Crystals of space group P1: volume per atom, density and band gap

For 11 crystals of space group P1 we now have volume per atom, density and band gap, calculated at the LDA level in CP2K. They are all in the table. Usually LDA underestimates volumes slightly compared with measurement, and densities are slightly high as a result.

```
crystal,volume per atom (Å³),density (g/cm³),band gap (eV)
GaIn3Te3S,25.9,6.7,0.000
TeSe5,24.6,5.9,0.215
Ga2CuAgTe2SeS,24.1,5.8,0.188
ScAlGa2In2N6,12.7,5.7,1.929
Si3Sn5,24.9,5.6,0.000
Ga2In4As3P3,24.3,5.2,0.161
AlGa2InSb3P,27.2,5.2,0.000
Al3Ga2InN6,11.3,5.2,2.530
ScAl6Ga4InN12,11.2,4.8,2.854
SiGe3N4O2,12.8,4.3,3.807
Si5C7,9.0,3.5,0.881
```

Of all crystals in the table, AlGa2InSb3P has the largest volume per atom (27.2 Å³) and Si5C7 the smallest volume per atom (9.0 Å³). There is a general tendency for a larger volume per atom to come with a smaller band gap. SiGe3N4O2 and Si5C7 don't fit this. The volume per atom of SiGe3N4O2 is larger (12.8 Å³ vs. 9.0 Å³), but its band gap of 3.807 eV is larger than the 0.881 eV of Si5C7.